This table gives computed substitution energy, change in volume per atom and distance to the site's neighbours for 8 gallium-doped crystals. The calculations used rVV10 as implemented in the unnamed code.

| crystal | crystal structure | defect | substitution energy (eV) | change in volume (%) | mean distance to neighbours (Å) |
|---|---|---|---|---|---|
| In3Te4 | R-3m | Ga-doped, cell of 28 atoms | 0.23 | -1.0 | 3.047 |
| TiTe2 | CdI2 type | Ga-doped, cell of 27 atoms | 2.05 | 1.3 | 2.880 |
| TiSnSe4 | P3m1 | Ga-doped, cell of 24 atoms | 0.14 | -2.9 | 2.645 |
| MgZn2Hg3O6 | P3m1 | Ga-doped, cell of 36 atoms | -1.53 | -0.1 | 1.925 |
| CdSnTeSe | R3m | Ga-doped, cell of 28 atoms | 0.20 | -1.2 | 3.109 |
| GeSb2Te3S | R3m | Ga-doped, cell of 28 atoms | -0.05 | -0.3 | 2.823 |
| CuSn3O4 | P4mm | Ga-doped, cell of 32 atoms | -1.43 | 3.1 | 1.953 |
| MgGe2Br6 | P-3m1 | Ga-doped, cell of 36 atoms | 0.23 | -0.3 | 2.821 |

We observe a positive trend between the distance to the site's neighbours and the substitution energy. Exceptions may occur. The trend does not hold for Ga-doped CdSnTeSe and Ga-doped TiTe2. Ga-doped CdSnTeSe has a distance to the site's neighbours of 3.109 Å, which is larger than the 2.880 Å of Ga-doped TiTe2. Its substitution energy of 0.20 eV is still lower than the 2.05 eV of Ga-doped TiTe2. Among these crystals, the substitution energy is highest for Ga-doped TiTe2 (2.05 eV). It is lowest for Ga-doped MgZn2Hg3O6 (-1.53 eV). The mean substitution energy is 0.61 eV over the 4 crystals that contain tellurium. It is -0.65 eV over the remaining crystals. We consider neutral defects only. Their energies assume exchange of atoms with the pure elements.